## Calculated outward shift of the neighbours, gap between filled and empty levels and maximum shift of a host atom of point defects in crystals that contain zinc

The table below lists the outward shift of the neighbours, gap between filled and empty levels and maximum shift of a host atom of 11 point defects in crystals that contain zinc, all calculated with PBEsol in GPAW 26.7.0.

| crystal | crystal structure | defect | mean outward shift of neighbours (Å) | gap between filled and empty levels (eV) | max. shift of a host atom (Å) |
|---|---|---|---|---|---|
| Zn3BeSeS3 | R3m | Se vacancy, cell of 31 atoms | −0.26 | 1.419 | 0.51 |
| ZnCdTeSe | P3m1 | Te vacancy, cell of 35 atoms | −0.15 | 1.027 | 1.15 |
| Zn2TeS | P3m1 | S vacancy, cell of 35 atoms | −0.15 | 0.425 | 0.93 |
| TiZn | CsCl type | Zn-on-Ti antisite, cell of 32 atoms | −0.03 | 0.000 | 0.04 |
| ZnSe2 | Pa-3 | Se-on-Zn antisite, cell of 24 atoms | 0.12 | 0.000 | 0.12 |
| ZnS | P4_2/mnm | Zn vacancy, cell of 31 atoms | −0.06 | 0.000 | 0.12 |
| ZnHgSe2 | P3m1 | Zn vacancy (site 3 of 3), cell of 35 atoms | −0.05 | 0.000 | 0.16 |
| RbZn4As3 | P4/mmm | As vacancy (8-fold site), cell of 31 atoms | −0.26 | 0.000 | 0.28 |
| Zn2InCuSe4 | I-42m | Cu vacancy, cell of 31 atoms | −0.12 | 0.000 | 0.12 |
| ZnSe | zinc blende | Zn-on-Se antisite, cell of 32 atoms | 0.04 | 0.000 | 0.04 |
| Sc6ZnGeN8 | P-42m | Zn-on-Sc antisite (site 3 of 3), cell of 32 atoms | −0.04 | 0.000 | 0.05 |

In general, a larger maximum shift of a host atom goes along with a smaller outward shift of the neighbours in this set. This is not without exceptions. The Te vacancy in ZnCdTeSe, whose maximum shift of a host atom of 1.15 Å is larger than that of the Se vacancy in Zn3BeSeS3 (0.51 Å), has an outward shift of the neighbours of −0.15 Å, which is larger than the −0.26 Å of the Se vacancy in Zn3BeSeS3.